### Elastic constant C11, Young's modulus, maximum zone-centre phonon frequency without LO shift and elastic constant C12 in a set of crystals that contain calcium

In the following table I have gathered the elastic constant C11, Young's modulus, maximum zone-centre phonon frequency without LO shift and elastic constant C12 of 11 crystals that contain calcium, which were obtained from MACE-MPA-0 calculations carried out in MACE 0.3.16.

```
crystal              C11 (GPa)  Young's modulus (GPa)  max. phonon at Γ, no LO shift (cm⁻¹)  C12 (GPa)
Ca2MgOsO6 (Fm-3m)          235                 119.26                                 822.5         80
CaMgPt6O8 (Pm-3)           259                  99.87                                 524.6        139
Ca2Li2Mg2O5 (P-3m1)        212                 187.19                                 572.0         79
CaTa2O6 (P4_2/mnm)         241                 209.28                                 865.1        143
Ca2ScAuO4 (P4/mmm)         234                  88.38                                 587.1        167
Ca2Zn3O5 (R3m)             139                  54.17                                 544.4         77
K2Ca2AsP (P4mm)             47                  26.56                                 230.3          7
CaLaPO (R-3m)               97                  81.28                                 454.8         51
SrCaRu2O6 (Fm-3m)          238                 141.50                                 706.5        140
CaGa2Si2O8 (P-3c1)         162                 105.67                                1144.8         74
Ca3Au8 (Im-3m)              48                  27.84                                 160.0         39
```

In most cases, the crystals with a higher Young's modulus are also the ones whose maximum zone-centre phonon frequency without LO shift is higher, so the two properties tend to rise together. An example that breaks the trend is Ca2Li2Mg2O5, whose Young's modulus of 187.19 GPa is higher than the 105.67 GPa of CaGa2Si2O8, but whose maximum zone-centre phonon frequency without LO shift of 572.0 cm⁻¹ is lower than the 1144.8 cm⁻¹ of CaGa2Si2O8.